For this exercise, the effective electron mass and band gap of 12 crystals that contain hafnium were calculated with PBEsol, using CP2K, and collected in the table below. The structures used here had first been relaxed with a different method, PBE. We obtained the mean atomic mass from the formula of each crystal, not from the calculations.

| crystal | structure | electron mass (mₑ) | mean atomic mass (u) | band gap (eV) |
|---|---|---|---|---|
| Ba2SrHf3O9 | P-3m1 | 0.470 | 69.45 | 3.585 |
| Ba4ZrHfSn2O12 | I4/mmm | 0.287 | 62.42 | 1.868 |
| Hf5SnN8 | R-3m | 0.308 | 80.23 | 1.431 |
| Hf2SiGeO8 | I-4 | 1.191 | 48.81 | 4.309 |
| HfWO5 | I4mm | 0.423 | 63.19 | 1.378 |
| Sr2HfTiO6 | P4/mcc | 0.818 | 49.76 | 2.531 |
| Mg2HfSiO6 | R3 | 0.487 | 35.12 | 4.746 |
| HfSiGeO6 | P2 | 0.661 | 41.69 | 4.279 |
| Sr2ZrHfO6 | P4/mcc | 0.656 | 54.09 | 3.749 |
| ZrHfSi2O8 | Pm | 1.825 | 37.82 | 4.101 |
| HfCd4SnO8 | P2/m | 0.164 | 62.49 | 0.719 |
| Zr3HfO8 | Pmm2 | 0.804 | 48.35 | 4.112 |

Reading down the column, we found the largest band gap for Mg2HfSiO6 (4.746 eV) and the smallest band gap for HfCd4SnO8 (0.719 eV). Crystals with a higher mean atomic mass mostly had a smaller band gap, though the tendency was not strict. For Hf2SiGeO8 compared with ZrHfSi2O8, the tendency was reversed. The mean atomic mass was 48.81 u against 37.82 u, while the band gap was 4.309 eV against 4.101 eV, so Hf2SiGeO8 had the higher mean atomic mass and still the larger band gap. A useful comparison was that of Hf2SiGeO8 with Sr2HfTiO6. Their mean atomic masses of 48.81 u and 49.76 u were almost equal, while their band gaps of 4.309 eV and 2.531 eV were not.